**Table of band gaps for crystals of space group P3m1**

Below are 9 crystals of space group P3m1 with their band gaps. The values come from AM05 calculations in VASP 6.6.1. The crystal structures had previously been relaxed with PBE. The mean atomic mass needs no calculation beyond the formula itself.

```
crystal,mean atomic mass (u),band gap (eV)
Ge11Pb,83.8,0.000
Ta2NbCN2,82.5,0.000
LiYTeSe,75.6,0.992
Cd8SeS7,75.2,0.680
Zn3CdSe2S2,66.3,0.717
SnGeSiC,57.9,0.000
Zn8SeS7,51.7,1.488
ScAlGaN3,30.6,1.291
AlBN2,16.5,4.073
```

The mean band gap is 1.788 eV over the 3 crystals that contain nitrogen and 0.646 eV over the remainder. Crystals with a higher mean atomic mass mostly have a smaller band gap. LiYTeSe and SnGeSiC go against this: LiYTeSe has the higher mean atomic mass (75.6 u against 57.9 u), yet its band gap is larger (0.992 eV against 0.000 eV).

As is usual for AM05, the band gaps here are likely to be smaller than measured ones.